The minimum optical phonon frequency and density of crystals of space group Immm as calculated

Calculations with PET-OMAD-S in UPET 0.3.1 supply the minimum optical phonon frequency and density of 14 crystals of space group Immm, and the table collects the results.

\begin{tabular}{lrr}
\hline
crystal & min. optical phonon at Γ (cm⁻¹) & density (g/cm³) \\
\hline
NiCu2 & 156 & 9.41 \\
Hf3C2N & 138 & 13.28 \\
NbPt2 & 102 & 17.21 \\
Zr2SiGe & 97 & 6.51 \\
Ta6VC7 & 66 & 13.57 \\
CdPb2TeSe2 & 31 & 8.10 \\
HgPb2TeSe2 & 27 & 8.93 \\
BiSbTe3 & 13 & 7.49 \\
Sn3TeSe2 & -37 & 6.36 \\
ZnPb2TeSe2 & -50 & 8.09 \\
La2Sc3N5 & -56 & 5.87 \\
YAl4N5 & -215 & 4.59 \\
YGa2N3 & -217 & 6.69 \\
YAl2N3 & -218 & 4.87 \\
\hline
\end{tabular}

If we order the crystals by density, we see that those with a higher density mostly also have a higher minimum optical phonon frequency, though not in every case. A counterexample is provided by HgPb2TeSe2, whose density of 8.93 g/cm³ is higher than the 6.51 g/cm³ of Zr2SiGe, while its minimum optical phonon frequency (27 cm⁻¹) is nevertheless lower than the 97 cm⁻¹ of Zr2SiGe. Going down a group for one element while keeping the rest fixed, as in ZnPb2TeSe2 8.09 g/cm³, CdPb2TeSe2 8.10 g/cm³, HgPb2TeSe2 8.93 g/cm³, the density increases steadily.

In reading the phonon frequencies below, keep in mind that a negative value is the usual way of writing an imaginary one, which means that the structure cannot be stable in this form. Calculations of this kind do not show whether all of these crystals can actually be made, and some of them exist only on paper.